Computed band gaps for crystals of space group C2/m

For 8 crystals of space group C2/m, the band gaps were calculated with revPBE using Quantum ESPRESSO, and the results are collected in the table below. Prior to these calculations, the crystal structures were relaxed with PBEsol. Whereas the other quantities were calculated, the mean atomic mass is fixed by the chemical formula.

| crystal | mean atomic mass (u) | band gap (eV) |
|---|---|---|
| InSn | 117 | 0.000 |
| Au2P3 | 97 | 0.000 |
| Ge2Sn | 88 | 0.000 |
| CdAuP3 | 80 | 0.000 |
| LaTaO4 | 64 | 3.776 |
| CdCu2SnO4 | 53 | 0.185 |
| ScGaO3 | 33 | 3.683 |
| Si3GeO8 | 24 | 3.856 |

Averaged over the 4 crystals that contain oxygen, the band gap is 2.875 eV. For the others, the mean is 0.000 eV. In most cases, a larger band gap is accompanied by a lower mean atomic mass. LaTaO4 departs from this tendency: its band gap is larger than that of CdCu2SnO4 (3.776 eV against 0.185 eV), yet its mean atomic mass is higher (64 u against 53 u). It is generally the case that revPBE yields band gaps smaller than those obtained by measurement.